## Maximum atomic spin moment, density of states near the Fermi level, surface energy and mean nearest-neighbour distance of films that contain iron

Below are maximum atomic spin moment, density of states near the Fermi level, surface energy and mean nearest-neighbour distance of 11 films that contain iron. All values come from r2SCAN calculations in the unnamed code.

```
crystal,crystal structure,film,max. spin moment of an atom (μB),DOS within 0.2 eV of the Fermi level (states/eV per atom),surface energy (J/m²),mean nearest-neighbour distance (Å)
Sr2FeCuSO3(100),P4/nmm,9.6 Å,3.9,0.10,0.94,2.15
Sr2FeO3(001),Immm,12.4 Å,3.5,0.12,0.72,2.17
FeCo(110),CsCl type,12.1 Å,3.1,0.36,2.67,2.43
ZrFe6Ge4(0001),R-3m,13.1 Å,3.0,0.44,1.51,2.54
FeSn(10-11),P6/mmm,8.4 Å,2.9,0.47,1.32,2.59
Al3Fe4(101),I4/mmm,8.7 Å,3.0,0.54,2.20,2.47
FeNi(001),Pmma,8.6 Å,3.2,0.59,2.10,2.43
GaFe3(311),Cu3Au type,6.5 Å,3.0,0.66,2.29,2.48
FeNi3(311),Cu3Au type,5.3 Å,3.3,0.77,2.71,2.39
Fe3Pt(311),Cu3Au type,6.6 Å,3.3,0.82,2.29,2.51
FeCo4Ni4(001),I4/mmm,5.2 Å,3.3,1.00,2.55,2.44
```

The density of states near the Fermi level and the surface energy largely follow each other: a higher density of states near the Fermi level usually comes with a higher surface energy. Against this tendency, FeNi(001) has a higher density of states near the Fermi level than FeCo(110) (0.59 states/eV per atom against 0.36 states/eV per atom) and still a lower surface energy (2.10 J/m² against 2.67 J/m²).